Computed electron affinity and minimum direct gap for a set of films that contain arsenic

We calculate the electron affinity and minimum direct gap of 8 films that contain arsenic with PBE+D3(BJ), using VASP, and collect the results in the table below. The structures come from an earlier relaxation with PBEsol, not with the method used here.

| crystal | crystal structure | film | electron affinity (eV) | minimum direct gap (eV) |
|---|---|---|---|---|
| Al2BiAs(11-20) | R3m | 4.2 Å | 3.5 | 1.67 |
| AlGaInAs3(11-20) | P3m1 | 4.1 Å | 3.6 | 1.83 |
| Al2GaSb2As(100) | Imm2 | 4.2 Å | 3.7 | 1.57 |
| Ga2BSb2As(100) | Imm2 | 4.0 Å | 3.9 | 0.98 |
| Ga2SbAs(11-20) | R3m | 8.3 Å | 3.9 | 0.93 |
| GaAs(110) | zinc blende | 16.0 Å | 4.0 | 0.86 |
| InAs(110) | – | 11 Å, As at the surface | 4.1 | 0.68 |
| GaInSbAs(11-20) | R3m | 6.5 Å | 4.5 | 0.50 |

The minimum direct gap is largest for AlGaInAs3(11-20), at 1.83 eV, and smallest for GaInSbAs(11-20), at 0.50 eV. Sort the table by electron affinity, and the minimum direct gap mostly decreases along it. The tendency breaks for AlGaInAs3(11-20) and Al2BiAs(11-20). With 3.6 eV against 3.5 eV, the electron affinity of AlGaInAs3(11-20) is larger, yet its minimum direct gap (1.83 eV) is larger than that of Al2BiAs(11-20) (1.67 eV).